We consider 13 crystals that contain rubidium. Their formation energy, minimum optical phonon frequency and mean nearest-neighbour distance were calculated with UPET 0.3.1 at the PET-MAD-S 1.6 level and are listed below. The mean atomic mass is included for reference. It is derived from the formula, not from the calculations.

\begin{tabular}{lrrrr}
\hline
crystal & formation energy (eV/atom) & min. optical phonon at Γ (cm⁻¹) & mean nearest-neighbour distance (Å) & mean atomic mass (u) \\
\hline
RbN3 (I4/mcm) & 1.1460 & -177.2 & 1.73 & 32 \\
RbScF4 (P4/mbm) & -3.9033 & -72.9 & 2.17 & 34 \\
Rb2Ge2H5Br (P4/mmm) & -0.0373 & -1516.0 & 2.32 & 40 \\
CsRbPb2F6 (P4/mmm) & -2.6997 & -64.7 & 2.58 & 75 \\
RbLiGe2 (Imm2) & 0.1045 & 47.0 & 2.70 & 59 \\
CsRbSnI5F (Imm2) & -1.4619 & -30.0 & 2.92 & 110 \\
Rb2Li2AsBr (R3m) & -0.8362 & -39.7 & 2.98 & 57 \\
CsRbPb2Cl6 (P4/mmm) & -1.7506 & -32.8 & 3.05 & 85 \\
Rb2ClF (P4/mmm) & -2.4655 & -53.8 & 3.12 & 56 \\
CsRbPb2Br6 (P4/mmm) & -1.5641 & -26.8 & 3.20 & 111 \\
Rb4PF (P-6m2) & -0.9623 & -93.0 & 3.31 & 65 \\
RbTlPb2I6 (P4/mmm) & -1.0032 & -38.6 & 3.39 & 147 \\
CsRbPb2I6 (P4/mmm) & -1.2822 & -29.3 & 3.42 & 139 \\
\hline
\end{tabular}

As the minimum optical phonon frequency increases, the mean atomic mass mostly increases too. An exception is RbLiGe2. Its minimum optical phonon frequency of 47.0 cm⁻¹ exceeds the -38.6 cm⁻¹ of RbTlPb2I6, but its mean atomic mass, 59 u, is lower than that of RbTlPb2I6, 147 u. For the 3 crystals that contain bromine, the minimum optical phonon frequency averages -527.5 cm⁻¹, against -54.5 cm⁻¹ for the other crystals. The minimum optical phonon frequency ranges from -1516.0 cm⁻¹ for Rb2Ge2H5Br to 47.0 cm⁻¹ for RbLiGe2. In the table of phonon frequencies, a negative value denotes an imaginary frequency. Its presence means that the structure is not stable in this form.